# Data set of lattice parameter a and effective electron mass for crystals of the CsCl type

This data set lists the lattice parameter a and effective electron mass of 7 crystals of the CsCl type, all calculated with r2SCAN in VASP 6.6.1.

```
crystal   a (Å)  electron mass (mₑ)
SrO      3.1106               0.509
CaSe     3.6384               0.467
BaSe     3.9780               0.359
CsI      4.6137               0.299
CsAu     4.2809               0.263
TlCl     3.8350               0.251
TlF      3.3552               0.235
```

The effective electron mass ranges from 0.235 mₑ for TlF to 0.509 mₑ for SrO. The lattice parameter a does not follow the effective electron mass in any clear way here.